The table collects the calculated outward shift of the neighbours, defect formation energy and gap between filled and empty levels of 8 selenium vacancies, obtained with PBE+D3(BJ) as implemented in GPAW 26.7.0.

| crystal | crystal structure | defect | mean outward shift of neighbours (Å) | defect formation energy (eV) | gap between filled and empty levels (eV) |
|---|---|---|---|---|---|
| Hf2Se3S | P3m1 | Se vacancy (site 6 of 6), cell of 35 atoms | 0.298 | 3.65 | 0.000 |
| Mo2Se3S | P3m1 | Se vacancy (site 3 of 3), cell of 23 atoms | -0.032 | 3.08 | 0.000 |
| Bi4Se3 | R-3m | Se vacancy (3-fold site), +0.8% biaxial strain in the (0001) plane, cell of 27 atoms | -0.173 | 1.39 | 0.094 |
| HfSn2Se6 | C2/m | Se vacancy (next to 1 Hf and 2 Sn), cell of 26 atoms | 0.269 | 1.60 | 0.000 |
| Ga8Se5S3 | Cm | Se vacancy (site 1 of 5), cell of 31 atoms | -0.106 | 2.88 | 0.350 |
| SiSe2 | Ibam | Se vacancy, cell of 35 atoms | -0.053 | 1.51 | 1.450 |
| W2SeS3 | P3m1 | Se vacancy, cell of 23 atoms | -0.064 | 2.78 | 0.437 |
| Ga3InSe2S2 | P3m1 | Se vacancy (next to 3 In), cell of 31 atoms | -0.262 | 1.50 | 0.674 |

Crystals with a higher defect formation energy tend to have a larger outward shift of the neighbours as well. Counter to the trend, the Se vacancy in Ga8Se5S3 shows an outward shift of the neighbours of -0.106 Å, which is smaller than the 0.269 Å found for the Se vacancy in HfSn2Se6, even though the Se vacancy in Ga8Se5S3 has the higher defect formation energy (2.88 eV against 1.60 eV). The outward shift of the neighbours is largest for the Se vacancy in Hf2Se3S (0.298 Å) and smallest for the Se vacancy in Ga3InSe2S2 (-0.262 Å).